For 7 crystals of space group C2/m, the maximum atomic spin moment, density of states near the Fermi level and degree of spin polarisation near the Fermi level were calculated with r2SCAN+rVV10 using VASP 6.6.1. The values are given below. The crystal structures had been relaxed beforehand with PBE+D3(BJ), a different method from the one used here. Unlike the other columns, the mean atomic mass is taken from the formula rather than from the calculations.

| crystal | max. spin moment of an atom (μB) | DOS within 0.2 eV of the Fermi level (states/eV per atom) | degree of spin polarisation (%) | mean atomic mass (u) |
|---|---|---|---|---|
| Hf2VS6 | 1.135 | 0.274 | 93 | 66.7 |
| VSn2S6 | 1.157 | 0.190 | 80 | 53.4 |
| Hf2MoS6 | 1.331 | 0.255 | 59 | 71.7 |
| VSnSe4 | 1.437 | 0.548 | 49 | 80.9 |
| VPtSe2S2 | 1.441 | 0.365 | 59 | 78.0 |
| HfVSe4 | 1.459 | 0.321 | 60 | 90.9 |
| VPt2Se6 | 1.697 | 0.346 | 46 | 101.7 |

Of all entries, Hf2VS6 has the highest degree of spin polarisation near the Fermi level, at 93 %, while VPt2Se6 has the lowest degree of spin polarisation near the Fermi level, at 46 %. Degree of spin polarisation near the Fermi level and mean atomic mass run roughly against each other: the crystals with a higher degree of spin polarisation near the Fermi level mostly have a lower mean atomic mass. Exceptions exist, such as HfVSe4 compared with Hf2MoS6. The degree of spin polarisation near the Fermi level of HfVSe4 (60 %) is higher than that of Hf2MoS6 (59 %), but its mean atomic mass (90.9 u) is higher than 71.7 u.